Calculated density, minimum optical phonon frequency and density of states near the Fermi level for crystals of space group I4/mmm

The table lists density, minimum optical phonon frequency and density of states near the Fermi level for 11 crystals of space group I4/mmm. All values were calculated with PBEsol in SIESTA.

| crystal | density (g/cm³) | min. optical phonon at Γ (cm⁻¹) | DOS within 0.2 eV of the Fermi level (states/eV per atom) |
|---|---|---|---|
| KZn2Al2 | 3.485 | 73.3 | 0.5 |
| NaZn2Al2 | 3.682 | 102.1 | 0.3 |
| RbZn2Al2 | 3.982 | 70.3 | 0.5 |
| CsZn2Al2 | 4.430 | 44.1 | 0.6 |
| Ga4Ni | 6.719 | 75.3 | 0.4 |
| TaAl3 | 6.979 | 162.2 | 0.2 |
| YRh2Si2 | 7.266 | 139.2 | 0.4 |
| NbGa3 | 8.041 | 101.7 | 0.2 |
| TaAl2Cu | 8.188 | 61.6 | 1.2 |
| La2Hg | 9.005 | 71.8 | 1.2 |
| TaAl2Pt | 11.486 | 100.9 | 0.6 |

The density of states near the Fermi level and the minimum optical phonon frequency tend to move in opposite directions. Crystals with a higher density of states near the Fermi level mostly have a lower minimum optical phonon frequency. The trend fails for YRh2Si2 and NbGa3. By density of states near the Fermi level, YRh2Si2 is ahead: 0.4 states/eV per atom against 0.2 states/eV per atom. By minimum optical phonon frequency, the result is higher for YRh2Si2: 139.2 cm⁻¹ against 101.7 cm⁻¹. For minimum optical phonon frequency, TaAl3 leads with 162.2 cm⁻¹. CsZn2Al2 comes last with 44.1 cm⁻¹. One element steps down its group in the series NaZn2Al2 102.1 cm⁻¹, KZn2Al2 73.3 cm⁻¹, RbZn2Al2 70.3 cm⁻¹, CsZn2Al2 44.1 cm⁻¹. Each step lowers the minimum optical phonon frequency.